The table below lists the band gap, maximum zone-centre phonon frequency without LO shift and mean nearest-neighbour distance of 9 crystals of four elements, which we calculate with PBEsol in the unnamed code. The formula gives the mean atomic mass, so no calculation enters it.

| crystal | structure | band gap (eV) | max. phonon at Γ, no LO shift (cm⁻¹) | mean nearest-neighbour distance (Å) | mean atomic mass (u) |
|---|---|---|---|---|---|
| Sc4Zn2CuIr | R-3m | 0.00 | 249.18 | 2.795 | 70.79 |
| ZrAlCuAg | P4mm | 0.00 | 289.25 | 2.665 | 72.41 |
| K2TiSb2S6 | P-3 | 0.80 | 310.39 | 2.607 | 51.09 |
| ZrTaMoSi6 | P2 | 0.00 | 411.98 | 2.555 | 59.63 |
| NaMgAlSe3 | C2/c | 1.06 | 438.21 | 2.465 | 51.87 |
| Cs2NaCuO2 | C2/m | 1.02 | 613.86 | 2.208 | 64.06 |
| SrLaAlO4 | I4mm | 3.01 | 667.98 | 2.075 | 45.36 |
| LuAl2InO6 | P4/mmm | 0.00 | 833.75 | 1.981 | 43.97 |
| AlGaInN3 | P3m1 | 0.82 | 755.11 | 1.950 | 42.26 |

Most crystals that have a higher maximum zone-centre phonon frequency without LO shift show a smaller mean nearest-neighbour distance. The tendency does not hold for LuAl2InO6 and AlGaInN3. With 833.75 cm⁻¹ against 755.11 cm⁻¹, LuAl2InO6 has the higher maximum zone-centre phonon frequency without LO shift, yet its mean nearest-neighbour distance (1.981 Å) is larger than that of AlGaInN3 (1.950 Å). At the top of the range for mean nearest-neighbour distance stands Sc4Zn2CuIr with 2.795 Å. At the bottom stands AlGaInN3 with 1.950 Å.